Consider 6 crystals of space group P4/nmm that contain arsenic. For each of them, maximum zone-centre phonon frequency without LO shift and lattice parameter a were calculated with SevenNet-l3i5, using SevenNet 0.13.0, and the results are collected in the table.

```
crystal,"max. phonon at Γ, no LO shift (cm⁻¹)",a (Å)
ZrAgSiAs,313.0,3.7975
ZrAuSiAs,298.2,3.8452
LiZrSiAs,399.8,3.6674
ThAsSe,176.9,4.1447
NaZnAs,181.6,4.1990
SrAu2As2,183.9,4.5768
```

If the rows are compared pairwise, the one with the higher maximum zone-centre phonon frequency without LO shift usually has the smaller lattice parameter a. SrAu2As2 runs against this trend. Its maximum zone-centre phonon frequency without LO shift is higher than that of ThAsSe (183.9 cm⁻¹ against 176.9 cm⁻¹), yet its lattice parameter a is larger (4.5768 Å against 4.1447 Å). Reading down the column, SrAu2As2 has the largest lattice parameter a, 4.5768 Å, and LiZrSiAs the smallest, 3.6674 Å. Splitting the table helps. For the 3 crystals that contain zirconium, the mean lattice parameter a is 3.7700 Å, and for the remaining ones it is 4.3068 Å.